### Films with (11-20) faces: density of states near the Fermi level and work function

This table gathers the density of states near the Fermi level and work function of 10 films with (11-20) faces, all computed at the r2SCAN level with the unnamed plane-wave code. All structures entered the calculations already relaxed, the relaxation having been done with PBE.

\begin{tabular}{lrrrr}
\hline
crystal & crystal structure & film & DOS within 0.2 eV of the Fermi level (states/eV per atom) & work function (eV) \\
\hline
CdSnTe3(11-20) & R3m & 6.6 Å & 0.4 & 5.028 \\
Ni3CuSn2(11-20) & P-6m2 & 6.5 Å & 0.7 & 4.578 \\
TiNbInC(11-20) & P-6m2 & 6.3 Å & 0.5 & 3.631 \\
GePb3C2(11-20) & P3m1 & 6.0 Å & 0.2 & 3.656 \\
Si4Ge2SnC3(11-20) & R3m & 5.3 Å & 0.2 & 4.625 \\
Al2GaNi3(11-20) & – & 8 Å, Ga at the surface & 0.6 & 4.522 \\
Hf4C3N(11-20) & R-3m & 6.6 Å & 0.3 & 3.160 \\
HfNb2VC4(11-20) & R3m & 4.7 Å & 0.5 & 3.863 \\
NbMo2CN2(11-20) & P3m1 & 7.3 Å & 0.5 & 4.345 \\
TiWCN(11-20) & P3m1 & 4.4 Å & 0.5 & 4.059 \\
\hline
\end{tabular}

No consistent connection between density of states near the Fermi level and work function can be read from these values. A mean density of states near the Fermi level of 0.4 states/eV per atom is found for the 7 entries that contain carbon, compared with 0.6 states/eV per atom for the rest.